Here we give the band gaps for 12 crystals that contain oxygen. These are calculated values, obtained with G0W0@PBE in VASP. Before these calculations, all structures were relaxed with a different method, PBE. The mean atomic mass depends only on the formula, so it is not a result of the calculations.

```
crystal           band gap (eV)  mean atomic mass (u)
BaZr2PbO6 (Pmm2)          4.485                    62
BaSrSeO (P4/mmm)          2.688                    80
Mg3ZnO4 (R-3m)            5.119                    25
TiSnPb2O6 (R3m)           3.635                    68
TiSnO4 (Pnc2)             4.200                    38
Al3GaO6 (R3)              6.954                    25
Ca2TaBiO6 (Pmm2)          2.508                    57
Sc2SiGeO7 (Cm)            7.072                    28
Ba2ZrTiO6 (Pmm2)          3.858                    51
KBrO3 (R3m)               6.599                    33
NaLi7O4 (P-43m)           6.705                    11
HfTiO4 (I-4m2)            3.869                    48
```

Of all the crystals in the table, Sc2SiGeO7 has the largest band gap (7.072 eV) and Ca2TaBiO6 has the smallest band gap (2.508 eV). Where the band gap is larger, the mean atomic mass is usually lower. The rule does not hold for every pair. Although BaZr2PbO6 has the larger band gap (4.485 eV, compared with 3.858 eV for Ba2ZrTiO6), its mean atomic mass of 62 u is higher than the 51 u of Ba2ZrTiO6. Likewise, TiSnPb2O6 has a larger band gap than Ca2TaBiO6 (3.635 eV and 2.508 eV), and yet the mean atomic mass is higher for TiSnPb2O6, with 68 u as opposed to 57 u for Ca2TaBiO6.